## Calculated volume per atom, density, Fermi velocity and formation energy of crystals of space group P4/mmm

The values below are volume per atom, density, Fermi velocity and formation energy of 9 crystals of space group P4/mmm, computed with PBE as implemented in GPAW.

```
crystal,volume per atom (Å³),density (g/cm³),mean Fermi velocity (×10⁵ m/s),formation energy (eV/atom)
Cd2CuAg,17.8,9.3,11.91,-0.01
TiAl3,16.5,3.2,3.83,-0.17
TaVW2,16.0,15.6,5.52,-0.03
CuRu2,15.6,9.5,3.72,1.07
PdPt,15.4,16.3,3.20,-0.02
Ti2AlRu,15.4,6.0,2.15,-0.49
TiTaSiC,14.0,8.0,4.64,-0.07
TiIrSi2,13.9,8.8,4.23,-0.51
FeNiO2,9.8,6.2,1.30,-0.65
```

Crystals with a larger volume per atom mostly have a higher formation energy as well, though not without exception. The tendency does not hold for TiAl3 and PdPt. With 16.5 Å³ against 15.4 Å³, TiAl3 leads in volume per atom, while its formation energy of −0.17 eV/atom is lower than the −0.02 eV/atom of PdPt.